Exercise: comparing density and density of states near the Fermi level across crystals that contain germanium

In this exercise we look at 19 crystals that contain germanium. For each one, the density and density of states near the Fermi level were calculated with r2SCAN, using the unnamed plane-wave code.

```
crystal             density (g/cm³)  DOS within 0.2 eV of the Fermi level (states/eV per atom)
Re3Ge (Pm-3n)                  17.9                                                      0.894
Ta3Ge (Pm-3n)                  15.0                                                      1.047
NiPtSiGe (P2_1/m)              10.3                                                      0.355
Ta2NbSi2Ge4 (C222)              9.5                                                      0.357
LuGe2 (Cmmm)                    8.8                                                      0.340
InAg2Ge (P4/mmm)                8.7                                                      0.324
AuGe4 (Ccce)                    8.5                                                      0.373
Ti3TaGe2 (I4mm)                 8.1                                                      0.696
LaRhGe3 (I4mm)                  7.7                                                      0.312
Ni5Si3Ge2 (P4/mmm)              7.4                                                      0.340
YAgGe (P-62m)                   7.2                                                      0.103
Ti2MoGe2 (P4/mbm)               7.2                                                      0.359
Ti3WSi3Ge (Pm)                  6.7                                                      0.450
ZrTiGe2 (R-3m)                  6.3                                                      0.224
Cu2GeSe3 (Imm2)                 5.6                                                      0.127
GeSn (P-3m1)                    5.5                                                      0.180
Ge2Sn (P3m1)                    5.4                                                      0.036
Si3Ge4Pb (R3m)                  5.1                                                      0.116
ZrSi4Ge4C (Imm2)                4.2                                                      0.198
```

Now compare density of states near the Fermi level with density. On the whole, the crystals with a higher density of states near the Fermi level are also the ones whose density is higher. An exception appears with Ti3WSi3Ge and InAg2Ge. Although Ti3WSi3Ge has the higher density of states near the Fermi level (0.450 states/eV per atom against 0.324 states/eV per atom), its density of 6.7 g/cm³ is lower than the 8.7 g/cm³ of InAg2Ge. A further exception is found with Ti3TaGe2 and NiPtSiGe. Of the two, Ti3TaGe2 has the higher density of states near the Fermi level, 0.696 states/eV per atom compared with 0.355 states/eV per atom for NiPtSiGe, but its density is lower, at 8.1 g/cm³ against 10.3 g/cm³. The 3 crystals that contain tantalum have a mean density of states near the Fermi level of 0.700 states/eV per atom. For the others, the mean is 0.296 states/eV per atom. Reading down the density of states near the Fermi level column, Ta3Ge has the highest value at 1.047 states/eV per atom, and Ge2Sn has the lowest at 0.036 states/eV per atom.